For 9 point defects in crystals that contain iron, we worked out the distance to the site's neighbours and change in volume per atom. The method was SevenNet-0, and the program was SevenNet. The table shows the values.

| crystal | crystal structure | defect | mean distance to neighbours (Å) | change in volume (%) |
|---|---|---|---|---|
| Fe3NiB4 | Pm | 6.25% C | 1.651 | 0.15 |
| BiFeO3 | R3c | Sb-doped, cell of 40 atoms | 2.027 | 1.09 |
| ScFeBi2O6 | R3 | Ni-doped, cell of 40 atoms | 2.121 | 0.25 |
| FeCoB | Fmmm | 12.5% C | 2.140 | 0.57 |
| FeCo | R-3m | Ni-doped, cell of 32 atoms | 2.502 | -0.64 |
| LuFe2 | cubic Laves | 6.25% Cu | 2.584 | -0.36 |
| FePd | R-3m | Zn-doped, cell of 32 atoms | 2.682 | -0.73 |
| Fe2Pd3Pt3 | P4mm | 25% Cu | 2.760 | 0.14 |
| ThFe2 | cubic Laves | 12.5% Hf | 3.026 | -1.97 |

In most cases, a larger distance to the site's neighbours goes with a smaller change in volume per atom. There may be exceptions. Compare FeCoB with 12.5% C with Fe3NiB4 with 6.25% C. The distance to the site's neighbours is larger for FeCoB with 12.5% C (2.140 Å) than for Fe3NiB4 with 6.25% C (1.651 Å). But the change in volume per atom of FeCoB with 12.5% C (0.57 %) is larger than that of Fe3NiB4 with 6.25% C (0.15 %).